This table brings together 8 crystals that contain antimony and their transverse speed of sound and longitudinal speed of sound. The numbers come from PBEsol calculations run in VASP 6.6.1.

```json
[
  {"crystal": "AlGa3BiSb3 (Pmm2)", "transverse speed of sound (km/s)": 2.14, "longitudinal speed of sound (km/s)": 3.83},
  {"crystal": "Mg6Sb3As (Cm)", "transverse speed of sound (km/s)": 1.92, "longitudinal speed of sound (km/s)": 4.09},
  {"crystal": "Ga4In2Sb3As3 (P3m1)", "transverse speed of sound (km/s)": 2.31, "longitudinal speed of sound (km/s)": 4.13},
  {"crystal": "AlIn2SbAs2 (Imm2)", "transverse speed of sound (km/s)": 2.32, "longitudinal speed of sound (km/s)": 4.23},
  {"crystal": "Mg4Cu4Sn3Sb (P-43m)", "transverse speed of sound (km/s)": 2.58, "longitudinal speed of sound (km/s)": 4.61},
  {"crystal": "Al2SbAs (P-6m2)", "transverse speed of sound (km/s)": 2.35, "longitudinal speed of sound (km/s)": 4.73},
  {"crystal": "SbO2 (fluorite)", "transverse speed of sound (km/s)": 2.94, "longitudinal speed of sound (km/s)": 6.06},
  {"crystal": "K2TaSbO6 (P4/mmm)", "transverse speed of sound (km/s)": 4.47, "longitudinal speed of sound (km/s)": 7.47}
]
```

If you sort the crystals by longitudinal speed of sound, the transverse speed of sound generally climbs along with it, if not at every single step. Mg6Sb3As goes against this: its longitudinal speed of sound is higher than that of AlGa3BiSb3 (4.09 km/s against 3.83 km/s), yet its transverse speed of sound is lower (1.92 km/s against 2.14 km/s).

Looking down the longitudinal speed of sound column, the largest value belongs to K2TaSbO6 (7.47 km/s) and the smallest to AlGa3BiSb3 (3.83 km/s). On average, the longitudinal speed of sound is 4.29 km/s for the 4 crystals that contain arsenic and 5.49 km/s for the rest.